The distance to the site's neighbours and change in volume per atom of scandium-doped crystals from calculation

Below are the distance to the site's neighbours and change in volume per atom of 15 scandium-doped crystals, all calculated with MACE-MPA-0+D3(BJ) using MACE.

```
crystal     crystal structure                                                                defect  mean distance to neighbours (Å)  change in volume (%)
Al2O3                    R-3c                                            Sc-doped, cell of 40 atoms                            2.063                 2.141
BaZrO3       cubic perovskite                                            Sc-doped, cell of 40 atoms                            2.124                -0.272
TiSi5C6                  P3m1                                            Sc-doped, cell of 48 atoms                            2.134                 1.011
InCuO2                   R-3m                                            Sc-doped, cell of 28 atoms                            2.139                -1.198
GaInN2                   R-3m                                            Sc-doped, cell of 28 atoms                            2.264                -0.828
Cu2ZnSnS4                 I-4                                            Sc-doped, cell of 32 atoms                            2.436                -0.230
WMoSe2S2                P-6m2                                            Sc-doped, cell of 24 atoms                            2.508                 3.132
TiSnS4                  P-3m1                                            Sc-doped, cell of 24 atoms                            2.548                 1.170
Hf2SeS3                  P3m1  Sc-doped, −1.5% biaxial strain in the (0001) plane, cell of 24 atoms                            2.548                -1.375
Mo4Se5S3                 P3m1                                            Sc-doped, cell of 36 atoms                            2.549                 1.884
SnS2                CdI2 type                                            Sc-doped, cell of 27 atoms                            2.593                -0.791
MoSe2                P6_3/mmc                                            Sc-doped, cell of 24 atoms                            2.596                 1.565
TiSn3Se4S4               P3m1                                            Sc-doped, cell of 48 atoms                            2.629                -1.673
WMoTe2Se2                P3m1                                            Sc-doped, cell of 24 atoms                            2.711                 1.607
YPtSb            half-Heusler                                            Sc-doped, cell of 24 atoms                            2.734                -1.229
```

There is no clear trend linking the change in volume per atom to the distance to the site's neighbours in these results. For the crystals that contain oxygen, 3 in all, the mean distance to the site's neighbours comes to 2.109 Å, against 2.521 Å for the remaining ones. The distance to the site's neighbours is largest for Sc-doped YPtSb (2.734 Å) and smallest for Sc-doped Al2O3 (2.063 Å).